For 12 crystals of space group Cmcm I calculated the density and formation energy with HSE06, running the calculations in the unnamed code. The table lists the results. Unlike the other columns, the mean atomic mass needs no calculation beyond the formula.

```
crystal    density (g/cm³)  mean atomic mass (u)  formation energy (eV/atom)
NiMoO4               4.713                  36.4                     -1.8154
TiV2C                5.956                  40.4                     -0.5168
MgTi2O5              3.684                  25.0                     -3.1576
NiPbO2               7.350                  74.5                     -1.0017
Ti2W                 9.417                  93.2                      0.1596
HfCo2SiGe            9.760                  79.4                     -0.4388
NaBF4                2.469                  18.3                     -3.1029
MgZr2O5              4.441                  35.8                     -3.3678
NiB                  7.369                  34.8                     -0.2385
Ti2Nb                5.973                  62.9                      0.1075
NiC                  7.236                  35.4                      0.6132
ZrGe2                7.249                  78.8                     -0.6652
```

The formation energy ranges from -3.3678 eV/atom for MgZr2O5 up to 0.6132 eV/atom for NiC. On the whole, a higher density goes with a higher formation energy in this table. Against this tendency, the formation energy of HfCo2SiGe (-0.4388 eV/atom) is lower than that of NiC (0.6132 eV/atom), although HfCo2SiGe has a higher density (9.760 g/cm³ against 7.236 g/cm³). Of the crystals in the table, 4 contain oxygen. Their mean formation energy is -2.3356 eV/atom, while the others average -0.5102 eV/atom.